For 6 crystals of space group P4/mmm, we calculated the longitudinal speed of sound, elastic constant C12 and elastic constant C13 with SevenNet-l3i5 as implemented in SevenNet 0.13.0.

| crystal | longitudinal speed of sound (km/s) | C12 (GPa) | C13 (GPa) |
|---|---|---|---|
| Mg3BN3 | 8.04 | 27.2 | 51.89 |
| HfNbNi2 | 4.48 | 149.5 | 164.53 |
| Ca2ZrHfO6 | 7.27 | 146.0 | 72.62 |
| BaTaNO2 | 6.21 | 100.8 | 89.77 |
| RbLaSn2S6 | 4.48 | 40.9 | 32.82 |
| Mg2TeS | 4.99 | 34.1 | 32.43 |

- There is a tendency for the elastic constant C13 to be higher where the elastic constant C12 is higher.
- A departure from this pattern appears for Ca2ZrHfO6 and BaTaNO2. The elastic constant C12 is higher for Ca2ZrHfO6 (146.0 GPa) than for BaTaNO2 (100.8 GPa), yet the elastic constant C13 is lower for Ca2ZrHfO6 (72.62 GPa) than for BaTaNO2 (89.77 GPa).
- HfNbNi2 shows the highest elastic constant C13, 164.53 GPa. At the other end, Mg2TeS has the lowest elastic constant C13, 32.43 GPa.